Sheets that contain tellurium: calculated energy above the bulk, effective electron mass, band gap and layer spacing

For this part of the work we calculated the energy above the bulk, effective electron mass, band gap and layer spacing of 9 sheets that contain tellurium, using r2SCAN+D3(BJ) as implemented in GPAW, and the results are collected in the table below.

| crystal | form | energy above the bulk (J/m²) | electron mass (mₑ) | band gap (eV) | layer spacing (Å) |
|---|---|---|---|---|---|
| Sn4TeSe4S3 | 2 layers | 0.30 | 0.32 | 0.911 | 6.2893 |
| BiTeCl | 3 layers | 0.34 | 0.19 | 0.391 | 6.3463 |
| WTeSe | 3 layers | 0.49 | 0.36 | 0.348 | 6.6886 |
| BiTeI | 2 layers | 0.26 | 0.30 | 1.430 | 7.0695 |
| GaTeCl | 2 layers | 0.24 | 0.31 | 2.654 | 7.2610 |
| Ga2TeS | 2 layers | 0.29 | 0.21 | 0.840 | 8.0790 |
| HgPbTe2 | 3 layers | 0.28 | 0.08 | 0.148 | 8.4853 |
| BiSbTeSe2 | 2 layers | 0.33 | 0.11 | 0.919 | 9.9056 |
| Bi2Te3 | 2 layers | 0.32 | 0.10 | 0.879 | 10.4945 |

The table suggests that a larger effective electron mass goes, more often than not, with a smaller layer spacing. This tendency does not hold everywhere. GaTeCl has a larger effective electron mass than BiTeCl (0.31 mₑ against 0.19 mₑ), yet its layer spacing of 7.2610 Å is larger than the 6.3463 Å of BiTeCl. The effective electron mass ranges from 0.08 mₑ for HgPbTe2 up to 0.36 mₑ for WTeSe.